**Density and volume per atom of crystals that contain niobium**

The table below lists the density and volume per atom of 17 crystals that contain niobium, as calculated with PBEsol in GPAW. It should be noted that the mean atomic mass is taken from the formula rather than from the calculations.

```
crystal              density (g/cm³)  mean atomic mass (u)  volume per atom (Å³)
Ti7NbC4 (R3m)                    5.0                 39.67                13.114
TiNbN2 (P4/mmm)                  7.1                 42.20                 9.933
HfTi3Nb2N6 (P4/mmm)              8.1                 49.33                10.129
Zr4NbCrN6 (P-3m1)                7.5                 49.49                10.913
NbCrN (P4/nmm)                   8.1                 52.97                10.869
NbMo2CN2 (P-6m2)                 8.8                 54.14                10.182
NbAl5Rh4 (P4/mmm)                7.6                 63.95                13.882
TaNb2P3 (C2)                     8.2                 76.61                15.525
Nb2CoCu (Pm)                     9.1                 77.07                14.027
TaNbCo6 (P-6m2)                 11.2                 78.43                11.598
Nb4GaSe8 (F-43m)                 6.4                 82.55                21.390
Ta3Nb4VC4 (P3m1)                10.5                 84.45                13.356
Ta2NbAsC2 (Pm)                  10.8                 92.29                14.146
Nb3Sn (Cu3Au type)               9.1                 99.36                18.126
NbIrSi (Pnma)                   11.8                104.40                14.631
Nb3Pb (Pm-3n)                   10.8                121.48                18.598
NbAu (CsCl type)                13.7                144.94                17.564
```

The largest volume per atom in the table is found for Nb4GaSe8 (21.390 Å³), the smallest for TiNbN2 (9.933 Å³). For most entries, a larger volume per atom is accompanied by a higher mean atomic mass. An exception is found in Ti7NbC4 and NbMo2CN2: Ti7NbC4 has the larger volume per atom of the two (13.114 Å³ against 10.182 Å³), yet its mean atomic mass is lower than that of NbMo2CN2 (39.67 u against 54.14 u). Ti7NbC4 and Ta3Nb4VC4 have nearly the same volume per atom (13.114 Å³ and 13.356 Å³), but clearly different values of the mean atomic mass (39.67 u and 84.45 u).